Results for point defects in crystals that contain nitrogen: defect formation energy and density of states near the Fermi level

Calculations with LDA in Quantum ESPRESSO provided the defect formation energy and density of states near the Fermi level of the 10 point defects in crystals that contain nitrogen collected in the following table.

```
crystal,crystal structure,defect,defect formation energy (eV),DOS within 0.4 eV of the Fermi level (states/eV per atom)
Hf2CN,P-3m1,"C-on-N antisite, cell of 36 atoms",2.725,0.30
ZrHf2CN2,Imm2,"Hf vacancy (site 2 of 2), −1% biaxial strain in the (001) plane, cell of 29 atoms",4.920,0.21
WMoN2,Pmm2,"N vacancy (next to 2 Mo and 4 W), cell of 31 atoms",0.789,0.45
Nb3CN2,R32,"C-on-N antisite, cell of 24 atoms",2.768,0.44
ZrHfN2,P-3m1,"N vacancy (next to 3 Hf and 3 Zr), cell of 31 atoms",4.321,0.30
Ta2NbN3,P-6,"Ta vacancy (6-fold site), cell of 35 atoms",4.705,0.20
Hf5CN4,R-3m,"Hf vacancy (site 3 of 3), cell of 29 atoms",3.035,0.23
ZrHfCN,P3m1,"N vacancy, cell of 35 atoms",3.069,0.30
NbAlN2,R-3m,"Nb vacancy, cell of 27 atoms",3.100,0.25
VMoN2,P6_3/mmc,"Mo vacancy, cell of 31 atoms",2.900,0.49
```

The table shows a tendency for the density of states near the Fermi level to decrease as the defect formation energy increases, such that crystals with a higher defect formation energy mostly have a lower density of states near the Fermi level. A counterexample is provided by the N vacancy in ZrHfN2 and the Hf vacancy in Hf5CN4. With a defect formation energy of 4.321 eV, the N vacancy in ZrHfN2 exceeds the 3.035 eV of the Hf vacancy in Hf5CN4 in this respect, yet its density of states near the Fermi level is higher: 0.30 states/eV per atom, as opposed to 0.23 states/eV per atom for the Hf vacancy in Hf5CN4.

A further exception is found for the Mo vacancy in VMoN2 and the C-on-N antisite in Hf2CN: the Mo vacancy in VMoN2 has the higher defect formation energy of the two (2.900 eV against 2.725 eV), yet its density of states near the Fermi level of 0.49 states/eV per atom is higher than that of the C-on-N antisite in Hf2CN (0.30 states/eV per atom). The values of the density of states near the Fermi level span the interval between 0.20 states/eV per atom, found for the Ta vacancy in Ta2NbN3, and 0.49 states/eV per atom, found for the Mo vacancy in VMoN2.

The defects are neutral, and their energies correspond to the exchange of atoms with the elements in their pure form.